Maximum shift of a host atom and outward shift of the neighbours across germanium vacancies

For 17 germanium vacancies, the maximum shift of a host atom and outward shift of the neighbours were computed at the PBE level with the unnamed code. The table gives the results.

<table>
<tr><th>crystal</th><th>crystal structure</th><th>defect</th><th>max. shift of a host atom (Å)</th><th>mean outward shift of neighbours (Å)</th></tr>
<tr><td>Cd2GeSnO6</td><td>R3</td><td>Ge vacancy, cell of 39 atoms</td><td>0.56</td><td>0.150</td></tr>
<tr><td>K2GeAs2</td><td>Ibam</td><td>Ge vacancy, cell of 29 atoms</td><td>0.24</td><td>0.106</td></tr>
<tr><td>Ti2SiGe</td><td>P2/m</td><td>Ge vacancy, cell of 23 atoms</td><td>0.23</td><td>-0.037</td></tr>
<tr><td>WMoSi2Ge2</td><td>Cmmm</td><td>Ge vacancy, cell of 35 atoms</td><td>0.26</td><td>-0.061</td></tr>
<tr><td>Cr2MoGe6</td><td>C222</td><td>Ge vacancy (next to 2 Cr, 5 Ge and 3 Mo), cell of 35 atoms</td><td>0.33</td><td>-0.090</td></tr>
<tr><td>CdCu2GeSe4</td><td>I-42m</td><td>Ge vacancy, cell of 31 atoms</td><td>0.26</td><td>-0.144</td></tr>
<tr><td>SiGe6Sn5</td><td>P31m</td><td>Ge vacancy (site 3 of 3), cell of 35 atoms</td><td>0.56</td><td>-0.190</td></tr>
<tr><td>Si7Ge4Sn</td><td>Cm</td><td>Ge vacancy (site 1 of 4), cell of 23 atoms</td><td>0.62</td><td>-0.236</td></tr>
<tr><td>SiGe11</td><td>P3m1</td><td>Ge vacancy (site 5 of 11), cell of 47 atoms</td><td>0.34</td><td>-0.284</td></tr>
<tr><td>SiGe7</td><td>P-43m</td><td>Ge vacancy (next to 4 Ge), cell of 63 atoms</td><td>0.31</td><td>-0.300</td></tr>
<tr><td>SiGe4Sn3</td><td>Cm</td><td>Ge vacancy (next to 3 Ge and 1 Si), −0.5% biaxial strain in the (11-20) plane, cell of 31 atoms</td><td>0.67</td><td>-0.323</td></tr>
<tr><td>SiGe6</td><td>C2/m</td><td>Ge vacancy (site 1 of 6), cell of 41 atoms</td><td>0.49</td><td>-0.351</td></tr>
<tr><td>Si9Ge5</td><td>R3m</td><td>Ge vacancy (site 3 of 5), cell of 41 atoms</td><td>0.47</td><td>-0.351</td></tr>
<tr><td>Si5Ge4Sn</td><td>Imm2</td><td>Ge vacancy (next to 2 Ge and 2 Si), cell of 49 atoms</td><td>0.57</td><td>-0.395</td></tr>
<tr><td>GeSn</td><td>Pmma</td><td>Ge vacancy, cell of 31 atoms</td><td>0.69</td><td>-0.455</td></tr>
<tr><td>GePb2</td><td>I-4m2</td><td>Ge vacancy, cell of 29 atoms</td><td>0.82</td><td>-0.542</td></tr>
<tr><td>CaZn4CdGe2</td><td>R-3m</td><td>Ge vacancy, cell of 31 atoms</td><td>0.65</td><td>-0.647</td></tr>
</table>

The outward shift of the neighbours and the maximum shift of a host atom tend to move in opposite directions. Where the outward shift of the neighbours is larger, the maximum shift of a host atom is mostly smaller. The Ge vacancy in Cd2GeSnO6 and the Ge vacancy in SiGe7 go against this tendency. The Ge vacancy in Cd2GeSnO6 has the larger outward shift of the neighbours (0.150 Å against -0.300 Å), yet its maximum shift of a host atom, 0.56 Å, is larger than that of the Ge vacancy in SiGe7, 0.31 Å. The comparison of the Ge vacancy in Si7Ge4Sn with the Ge vacancy in Si9Ge5 gives one more exception. With -0.236 Å, the outward shift of the neighbours of the Ge vacancy in Si7Ge4Sn is larger than the -0.351 Å of the Ge vacancy in Si9Ge5, but the maximum shift of a host atom of the Ge vacancy in Si7Ge4Sn is larger, 0.62 Å against 0.47 Å. The Ge vacancy in Cd2GeSnO6 reaches the largest outward shift of the neighbours in the table (0.150 Å), while the Ge vacancy in CaZn4CdGe2 has the smallest (-0.647 Å).